The following data cover 10 films that contain arsenic. For each crystal they give the electron affinity and band gap, calculated with rSCAN in GPAW. The geometries used here come from an earlier relaxation with PBE.

```
crystal          crystal structure                     film  electron affinity (eV)  band gap (eV)
AlGa2As3(100)                 Imm2                   10.2 Å                    4.27           1.13
Ga2AsN(11-20)                 P3m1                    7.3 Å                    4.51           0.75
GaIn2As2P(100)               I-4m2                    8.4 Å                    4.09           1.18
Al2GaAs2P(100)               I-4m2                    8.0 Å                    4.20           1.43
Ga3Sb2As(110)                    –  13 Å, As at the surface                    4.25           0.63
Ga3AsP2(11-20)                P3m1                    7.9 Å                    4.09           1.48
AlGaAsN(11-20)                P3m1                    7.2 Å                    4.57           0.72
AlIn2As2P(010)                  Cm                    8.4 Å                    3.94           1.57
GaAs(110)              zinc blende                   16.3 Å                    4.19           1.04
Al3SbAsP(11-20)               P3m1                    8.2 Å                    4.25           1.18
```

Crystals with a larger electron affinity tend to have a smaller band gap. The trend does not hold for Al3SbAsP(11-20) relative to GaAs(110). The electron affinity is larger for Al3SbAsP(11-20) (4.25 eV) than for GaAs(110) (4.19 eV). The band gap of Al3SbAsP(11-20) (1.18 eV) is nonetheless larger than that of GaAs(110) (1.04 eV). The electron affinity ranges from 3.94 eV for AlIn2As2P(010) to 4.57 eV for AlGaAsN(11-20). The mean electron affinity is 4.11 eV over the 5 crystals that contain phosphorus. Over all other crystals it is 4.36 eV. The electron affinity is almost identical for AlGa2As3(100) (4.27 eV) and Ga3Sb2As(110) (4.25 eV). The band gap, by contrast, is 1.13 eV for AlGa2As3(100) and 0.63 eV for Ga3Sb2As(110).